**Computed maximum atomic spin moment and band gap on the k-point mesh for a set of crystals that contain potassium**

We calculated the maximum atomic spin moment and band gap on the k-point mesh of 19 crystals that contain potassium with r2SCAN as implemented in VASP 6.6.1, and the values are collected in the table. Before the properties were calculated, each structure had been relaxed at the PBE+U level. A gap below 0.1 eV counts as zero. Unlike the other columns, the mean atomic mass was derived from the chemical formula rather than from the calculations.

```
crystal             mean atomic mass (u)  max. spin moment of an atom (μB)  gap on the k-point mesh (eV)
K2Ta4Cr2O13 (C2/m)                  53.0                              3.70                           0.5
KMnBiO4 (Pna2_1)                    52.4                              2.75                           0.5
Cs2KCrF6 (Fm-3m)                    47.1                              2.87                           3.4
K3Mn2BiO6 (Fddd)                    44.3                              4.52                           0.3
RbK2MnO3 (C2/m)                     38.1                              3.53                           0.7
KInNiF6 (Imma)                      36.3                              1.76                           2.7
KNiAs3O9 (P-6c2)                    33.3                              1.72                           2.1
KCrGeO4 (P2_13)                     32.5                              2.76                           1.2
K5VFe2O6 (I-42d)                    32.4                              3.46                           0.9
KZrCoF7 (Cmcm)                      32.2                              2.77                           1.7
KZrMnF7 (Cmcm)                      31.8                              4.64                           3.8
CsK2V8O17 (Cm)                      31.8                              1.74                           0.0
KNaCoO2 (Cccm)                      30.6                              2.49                           0.9
K2NaMn2O4 (Fddd)                    30.6                              4.10                           0.0
RbK3V2F12 (P-4m2)                   29.6                              0.96                           0.8
KTiMnO4 (Pmc2_1)                    29.4                              3.76                           1.1
K2Ti7Mn2O19 (C2/m)                  27.6                              2.89                           0.9
K2Ti7Cr2O19 (C2/m)                  27.4                              2.18                           0.0
KNa3Cr2F12 (P-4m2)                  24.4                              1.95                           0.5
```

A mean band gap on the k-point mesh of 2.1 eV was found for the 6 crystals that contain fluorine, against 0.7 eV for the others. Within this table, the mean atomic mass could not be predicted from the band gap on the k-point mesh.

Not all of the crystals considered here are known to be accessible in practice, since some exist only on paper, and calculations of this kind do not settle the question.